Calculated band gap and maximum atomic spin moment of crystals of space group R-3c

For this exercise we computed the band gap and maximum atomic spin moment of 6 crystals of space group R-3c with LAK, using VASP 6.6.1, and collected the results in the following table. The crystal structures used here had been relaxed beforehand with PBE. The column with the mean atomic mass is derived from the formula and does not come from the calculations.

```
crystal	band gap (eV)	mean atomic mass (u)	max. spin moment of an atom (μB)
MnCO3	3.71	23.0	4.6
Mn2O3	0.00	31.6	3.8
CoCO3	1.76	23.8	2.7
NiCO3	3.33	23.7	1.7
V2O3	0.00	30.0	1.7
YTiO3	0.00	37.0	0.8
```

Although the mean atomic mass of CoCO3 (23.8 u) is close to that of NiCO3 (23.7 u), the band gap is 1.76 eV for CoCO3 and 3.33 eV for NiCO3. On the whole, the band gap falls as the mean atomic mass rises: where the mean atomic mass is higher, the band gap is usually smaller. For the 3 crystals in the table that contain carbon, the band gap averages 2.93 eV. The other crystals have a mean band gap of 0.00 eV.